We ran rVV10 calculations in VASP 6.6.1 on 20 point defects in crystals that contain sulfur and collected their maximum gap near the Fermi level and defect formation energy in the table below.

```
crystal        crystal structure                                                                         defect  max. gap near the Fermi level (eV)  defect formation energy (eV)
Bi2Sb2Te5S                    Cm                                     Sb vacancy (site 1 of 2), cell of 29 atoms                                 0.4                         2.159
Zr3TiSe3S5                  P3m1                                     Zr vacancy (site 2 of 3), cell of 35 atoms                                 0.2                         6.262
Zr2Hf3SeS9                    Cm                            Hf vacancy (next to 4 S and 2 Se), cell of 29 atoms                                 1.0                         7.020
WMo3S8                     P-6m2                               W-on-Mo antisite (site 1 of 2), cell of 48 atoms                                 0.8                         0.195
GeS2                        Ibam      H interstitial, −2.4% biaxial strain in the (001) plane, cell of 37 atoms                                 1.2                         1.068
GeBiSbS4                     R3m                                            Ge-on-Bi antisite, cell of 28 atoms                                 0.3                         0.168
W2Mo2Se5S3                  P3m1                                     Se vacancy (site 1 of 5), cell of 35 atoms                                 0.4                         2.588
Li3AlGa2Se3S3                 Cm                                              Al interstitial, cell of 37 atoms                                 0.3                         0.434
Pt3SnSe4S4                  P2/m                    Pt-on-Se antisite (next to 1 Pt and 2 Sn), cell of 24 atoms                                 0.2                         0.944
Ge4SnTe4S                     Cm                                     Ge vacancy (site 2 of 4), cell of 29 atoms                                 0.8                         1.062
CdPbSeS                      R3m                                            Se-on-Pb antisite, cell of 28 atoms                                 1.0                         1.621
Ge4Se3S                       Pm                                     Ge vacancy (site 4 of 4), cell of 31 atoms                                 0.9                         1.710
Ge4TeSeS2                     Pm                                                   Se vacancy, cell of 31 atoms                                 0.4                         1.929
In2SiS3                      P-1                               S-on-In antisite (1-fold site), cell of 36 atoms                                 1.0                         1.563
Ge3SnSe3S                     Pm                           Se vacancy (next to 1 Ge and 2 Sn), cell of 31 atoms                                 0.7                         1.830
SnS                         Pnma                                               H interstitial, cell of 33 atoms                                 0.9                         1.121
Ge3SnSe2S2                    Pm                     Ge-on-S antisite (next to 1 Ge and 2 Sn), cell of 32 atoms                                 0.4                         2.712
HfSnSeS3                    P3m1                                            Se-on-Sn antisite, cell of 24 atoms                                 0.5                         2.042
WMoSe2S2                    P3m1  Se-on-Mo antisite, −1.5% biaxial strain in the (0001) plane, cell of 24 atoms                                 0.2                         5.902
MoTeS                         Cm                                               H interstitial, cell of 28 atoms                                 0.7                         1.185
```

No crystal in the table has a defect formation energy above that of the Hf vacancy in Zr2Hf3SeS9 (7.020 eV) or below that of the Ge-on-Bi antisite in GeBiSbS4 (0.168 eV). Do not look for a trend between the defect formation energy and the maximum gap near the Fermi level here, because the table does not show one. The 12 crystals that contain selenium have a mean defect formation energy of 2.916 eV. The others average 1.065 eV.